Ionisation energy, band gap and surface energy of films that contain aluminium: Calculated Values

The table lists the ionisation energy, band gap and surface energy of 15 films that contain aluminium, calculated with PBE in ABINIT 10.8.3.

```json
[
  {"crystal": "Sc2AlN3(001)", "crystal structure": "I4/mmm", "film": "19.6 Å", "ionisation energy (eV)": 3.1, "band gap (eV)": 0.2, "surface energy (J/m²)": 0.9},
  {"crystal": "Al4C3(10-11)", "crystal structure": "R-3m", "film": "11.5 Å", "ionisation energy (eV)": 4.3, "band gap (eV)": 1.5, "surface energy (J/m²)": 1.5},
  {"crystal": "AlB2P3(110)", "crystal structure": "Cmc2_1", "film": "15.5 Å", "ionisation energy (eV)": 5.0, "band gap (eV)": 0.9, "surface energy (J/m²)": 1.1},
  {"crystal": "AlBN2(11-20)", "crystal structure": "R3m", "film": "5.7 Å", "ionisation energy (eV)": 5.3, "band gap (eV)": 2.6, "surface energy (J/m²)": 0.7},
  {"crystal": "AlGa3AsP3(010)", "crystal structure": "Cm", "film": "9.8 Å", "ionisation energy (eV)": 5.3, "band gap (eV)": 1.0, "surface energy (J/m²)": 0.7},
  {"crystal": "AlGa4P5(100)", "crystal structure": "Imm2", "film": "7.8 Å", "ionisation energy (eV)": 5.5, "band gap (eV)": 1.4, "surface energy (J/m²)": 0.8},
  {"crystal": "AlGaInP3(010)", "crystal structure": "Cm", "film": "6.0 Å", "ionisation energy (eV)": 5.5, "band gap (eV)": 0.7, "surface energy (J/m²)": 0.8},
  {"crystal": "AlGa2P3(11-20)", "crystal structure": "P3m1", "film": "7.8 Å", "ionisation energy (eV)": 5.5, "band gap (eV)": 1.3, "surface energy (J/m²)": 0.8},
  {"crystal": "AlGa2P2N(010)", "crystal structure": "Cm", "film": "7.3 Å", "ionisation energy (eV)": 5.5, "band gap (eV)": 1.7, "surface energy (J/m²)": 0.7},
  {"crystal": "AlB2N3(100)", "crystal structure": "I-4m2", "film": "5.4 Å", "ionisation energy (eV)": 5.7, "band gap (eV)": 2.2, "surface energy (J/m²)": 0.5},
  {"crystal": "MgAlGaO4(11-20)", "crystal structure": "R3m", "film": "7.9 Å", "ionisation energy (eV)": 5.8, "band gap (eV)": 2.4, "surface energy (J/m²)": 0.9},
  {"crystal": "Al2Ga2AsP3(010)", "crystal structure": "Cm", "film": "3.9 Å", "ionisation energy (eV)": 5.8, "band gap (eV)": 2.0, "surface energy (J/m²)": 0.6},
  {"crystal": "Al2S3(10-11)", "crystal structure": "R-3c", "film": "5.0 Å", "ionisation energy (eV)": 6.2, "band gap (eV)": 2.0, "surface energy (J/m²)": 0.4},
  {"crystal": "Al2O3(110)", "crystal structure": "C2/m", "film": "8.6 Å", "ionisation energy (eV)": 6.4, "band gap (eV)": 3.2, "surface energy (J/m²)": 1.8},
  {"crystal": "AlH3(11-20)", "crystal structure": "R-3c", "film": "6.7 Å", "ionisation energy (eV)": 6.5, "band gap (eV)": 2.3, "surface energy (J/m²)": 0.6}
]
```

The ionisation energy and the band gap mostly rise together across the table. Compare AlGaInP3(010) with Al4C3(10-11): the ionisation energy is 5.5 eV against 4.3 eV, while the band gap is 0.7 eV against 1.5 eV, so AlGaInP3(010) has the smaller band gap despite the higher ionisation energy. The ionisation energy ranges from 3.1 eV for Sc2AlN3(001) to 6.5 eV for AlH3(11-20).